For 11 crystals that contain caesium, effective hole mass and band gap were computed with CP2K 2026.2 at the PBE level and are collected below. All structures had previously been relaxed at the PBEsol level.

```
crystal,structure,hole mass (mₑ),band gap (eV)
Cs2GePbIBr5,I4mm,0.1,0.8
Cs6BrCl3O,R-3c,5.3,2.3
Cs2HgO2,I4/mmm,1.7,2.2
CsLiSnN2,P-4m2,1.5,0.6
CsTiCuN2,P-4m2,0.8,0.8
CsSi,I4_1/acd,1.2,1.1
Cs3RbI2Br2,R-3m,1.9,4.0
Cs3Sb,Fm-3m,0.7,1.0
Cs4MnAs2Cl12,R-3m,1.4,1.8
Cs2S3,Cmc2_1,3.1,1.4
Cs2GePbI4Br2,I4/mmm,0.1,0.5
```

In general, band gap and effective hole mass rise together in this set. For Cs3Sb and CsLiSnN2, the trend is reversed: 1.0 eV against 0.6 eV in band gap, but 0.7 mₑ against 1.5 mₑ in effective hole mass, so the effective hole mass of Cs3Sb is smaller. As with any such calculation, the results leave open whether all of these crystals can be made. Several exist only on paper.